Below are 20 crystals that contain nitrogen with their electronic permittivity and band gap. The values come from r2SCAN calculations run in the unnamed code. Before these calculations, the structures had been relaxed with PBE.

<table>
<tr><th>crystal</th><th>electronic relative permittivity</th><th>band gap (eV)</th></tr>
<tr><td>BN (wurtzite)</td><td>4.47</td><td>5.8</td></tr>
<tr><td>AlB5N6 (P31m)</td><td>4.49</td><td>5.7</td></tr>
<tr><td>Si3N4 (P31c)</td><td>4.05</td><td>5.3</td></tr>
<tr><td>Al2BN3 (Cmc2_1)</td><td>4.45</td><td>5.3</td></tr>
<tr><td>Al5BN6 (P31m)</td><td>4.38</td><td>5.0</td></tr>
<tr><td>AlN (wurtzite)</td><td>4.24</td><td>4.7</td></tr>
<tr><td>Si3N4 (I-43d)</td><td>4.41</td><td>4.6</td></tr>
<tr><td>Sc3AlGa2N6 (Cm)</td><td>5.85</td><td>2.9</td></tr>
<tr><td>Al3Ga2InN6 (P1)</td><td>5.09</td><td>2.7</td></tr>
<tr><td>ScAl2InN4 (Pm)</td><td>5.45</td><td>2.5</td></tr>
<tr><td>ScAlGaInN4 (Pm)</td><td>5.77</td><td>2.3</td></tr>
<tr><td>Y2ScAlN4 (Cm)</td><td>5.84</td><td>2.3</td></tr>
<tr><td>GaN (wurtzite)</td><td>5.59</td><td>2.1</td></tr>
<tr><td>Ga3PN2 (Cmc2_1)</td><td>7.42</td><td>2.1</td></tr>
<tr><td>YScAlInN4 (Cm)</td><td>5.93</td><td>2.0</td></tr>
<tr><td>Sc3In2N5 (C2/m)</td><td>8.58</td><td>2.0</td></tr>
<tr><td>ScGa2InN4 (Pm)</td><td>6.17</td><td>1.8</td></tr>
<tr><td>Al2Ga3InN6 (P-4m2)</td><td>5.53</td><td>1.7</td></tr>
<tr><td>ScAlIn2N4 (Cm)</td><td>6.07</td><td>1.5</td></tr>
<tr><td>Zr3Si3N8 (Imm2)</td><td>7.09</td><td>1.3</td></tr>
</table>

The electronic permittivity is highest for Sc3In2N5, at 8.58, and lowest for Si3N4 (P31c), at 4.05. As a rule here, the electronic permittivity is lower in crystals whose band gap is larger.

Compare Ga3PN2 with Al2Ga3InN6. With 2.1 eV against 1.7 eV, Ga3PN2 has the larger band gap. Its electronic permittivity, however, is higher, at 7.42 against 5.53. Likewise, BN has a larger band gap than AlN (5.8 eV against 4.7 eV), while its electronic permittivity is higher (4.47 against 4.24). Of the crystals listed, 4 contain boron. Their mean electronic permittivity is 4.45, while the remaining crystals average 5.82. Down the group, the electronic permittivity does not move in one direction: BN 4.47, AlN 4.24, GaN 5.59. Calculations of this kind do not show whether all of these crystals can be made. Some of them exist only on paper.